Each row of the table is one of 10 crystals of three elements. The columns give maximum zone-centre phonon frequency without LO shift, minimum optical phonon frequency and minimum direct gap, calculated with PBE and the program VASP 6.6.1.

```
crystal	structure	max. phonon at Γ, no LO shift (cm⁻¹)	min. optical phonon at Γ (cm⁻¹)	minimum direct gap (eV)
MgHgTe2	P3m1	229.92	27.39	0.231
Li2PdSe2	Immm	410.60	12.12	0.904
SiTeO4	Cmmm	729.58	44.47	0.939
Y2MgS4	P-6m2	428.09	38.58	1.960
Tl3BrF2	P-6m2	208.45	-34.06	2.074
CuScO2	R-3m	666.47	133.10	2.267
CdAl2O4	spinel	747.51	134.97	2.674
Al3BN4	Pmm2	880.92	205.20	2.885
GaAl3N4	Pm	715.81	172.29	3.387
KLaCl4	R-3m	231.96	57.37	4.017
```

A tendency appears when we sort by the minimum direct gap. As the minimum direct gap becomes larger, the minimum optical phonon frequency mostly becomes higher. Tl3BrF2 and MgHgTe2 run against this tendency. Although Tl3BrF2 has the larger minimum direct gap (2.074 eV, compared with 0.231 eV for MgHgTe2), its minimum optical phonon frequency of -34.06 cm⁻¹ is lower than the 27.39 cm⁻¹ of MgHgTe2. The largest minimum direct gap in the table belongs to KLaCl4, at 4.017 eV. The smallest belongs to MgHgTe2, at 0.231 eV.

Look at the signs of the phonon frequencies in the table. A negative value marks an imaginary frequency. Such a frequency tells us that this form of the structure is not stable.